# How crystals that contain germanium compare: density, volume per atom, Fermi velocity and formation energy

The table lists 6 crystals that contain germanium. For each one it gives the density, volume per atom, Fermi velocity and formation energy. All values were calculated with rev-vdW-DF2 in VASP 6.6.1.

```
crystal  structure  density (g/cm³)  volume per atom (Å³)  mean Fermi velocity (×10⁵ m/s)  formation energy (eV/atom)
GeSnTe2       P4mm              6.2                 29.84                            5.14                        0.03
CaGe2       I4/mmm              4.2                 24.25                            5.72                       -0.28
GeSnPbC        R3m              7.0                 24.23                            4.94                        0.81
GePbSeC       P3m1              7.7                 19.98                            7.93                        0.36
VGe2As         R3m              6.0                 18.69                            2.78                        0.10
VGaGe2         R3m              6.5                 16.90                            4.48                        0.18
```

GePbSeC has the highest density in the table, at 7.7 g/cm³. CaGe2 has the lowest, at 4.2 g/cm³. In most cases, the crystal with the higher formation energy also has the higher density. GeSnPbC and GePbSeC go against the trend. The formation energy is 0.81 eV/atom for GeSnPbC and 0.36 eV/atom for GePbSeC. But the density is 7.0 g/cm³ for GeSnPbC and 7.7 g/cm³ for GePbSeC, so it is lower for GeSnPbC.